What follows is a set of 7 films with (010) faces that contain tin, with the surface energy, mean nearest-neighbour distance, work function and density of states near the Fermi level of each worked out by calculation with PBEsol in Quantum ESPRESSO 7.5.

| crystal | crystal structure | film | surface energy (J/m²) | mean nearest-neighbour distance (Å) | work function (eV) | DOS within 0.2 eV of the Fermi level (states/eV per atom) |
|---|---|---|---|---|---|---|
| PdSn(010) | Pnma | 7.9 Å | 1.25 | 2.6477 | 4.44 | 0.424 |
| CuAuSn2(010) | Imm2 | 15.7 Å | 1.17 | 2.6280 | 4.53 | 0.433 |
| AuPdSn8(010) | C222 | 17.4 Å | 0.46 | 2.7722 | 4.06 | 0.451 |
| Cu2PdSn(010) | P2_1/m | 6.6 Å | 1.17 | 2.6195 | 4.74 | 0.465 |
| SrScSi2Sn2(010) | Amm2 | 8.5 Å | 0.64 | 2.8313 | 3.57 | 0.471 |
| CuPtSn2(010) | Pnnm | 14.1 Å | 1.06 | 2.6255 | 4.43 | 0.505 |
| In5Sn(010) | C2/m | 3.4 Å | 0.52 | 3.0051 | 4.08 | 0.585 |

Of all the crystals here, Cu2PdSn(010) has the largest work function, at 4.74 eV, and SrScSi2Sn2(010) the smallest work function, at 3.57 eV. A larger mean nearest-neighbour distance tends to go with a smaller work function in this table. The comparison of PdSn(010) with CuPtSn2(010) goes against the trend. With 2.6477 Å to 2.6255 Å, PdSn(010) has the larger mean nearest-neighbour distance, but with 4.44 eV to 4.43 eV, its work function is the larger of the two.